The table lists the lattice thermal conductivity at 300 K and lattice parameter c of 7 crystals of space group R-3c, calculated with PBEsol in VASP 6.6.1.

```
crystal,lattice thermal conductivity at 300 K (W/(m K)),c (Å)
ScBS3,3.5,18.474
ZnCO3,5.2,14.881
Al2Se3,6.0,17.273
LuBO3,7.8,16.080
AlF3,17.3,12.516
Al2O3,34.7,13.014
TeO3,49.1,13.138
```

The lattice thermal conductivity at 300 K is highest for TeO3 (49.1 W/(m K)) and lowest for ScBS3 (3.5 W/(m K)). The lattice thermal conductivity at 300 K tends to be lower where the lattice parameter c is larger. TeO3 runs against this: its lattice parameter c is larger than that of AlF3 (13.138 Å against 12.516 Å), but its lattice thermal conductivity at 300 K is higher (49.1 W/(m K) against 17.3 W/(m K)).